The volume per atom, density, effective hole mass and minimum direct gap of crystals that contain titanium

We calculate the volume per atom, density, effective hole mass and minimum direct gap of 7 crystals that contain titanium with vdW-DF-cx in SIESTA, and the following table reports the results.

```
crystal            volume per atom (Å³)  density (g/cm³)  hole mass (mₑ)  minimum direct gap (eV)
Li2TiWO6 (R3)                    10.138              5.6            1.86                    2.877
TiO2 (Pbcn)                      10.212              4.3            1.09                    2.697
Sr2TiO4 (I4/mmm)                 13.557              5.0            1.45                    2.168
TiZnCl2O2 (Pmm2)                 16.816              3.6            2.27                    2.088
TiBN2Cl (I-4m2)                  11.973              3.4            0.77                    1.360
HfTi3N4Cl4 (Cmm2)                17.350              4.1            0.35                    0.801
ZrTi3N4Cl4 (Cmm2)                17.451              3.4            0.37                    0.801
```

Among these crystals, ZrTi3N4Cl4 has the largest volume per atom, 17.451 Å³, and Li2TiWO6 the smallest, 10.138 Å³. The table shows a general tendency for the volume per atom to drop as the minimum direct gap grows.

One exception concerns Sr2TiO4 and TiBN2Cl: Sr2TiO4 has the larger minimum direct gap, 2.168 eV compared with 1.360 eV, but its volume per atom, 13.557 Å³, is larger than the 11.973 Å³ of TiBN2Cl. The mean volume per atom is 15.898 Å³ among the 4 crystals that contain chlorine and 11.302 Å³ among the others.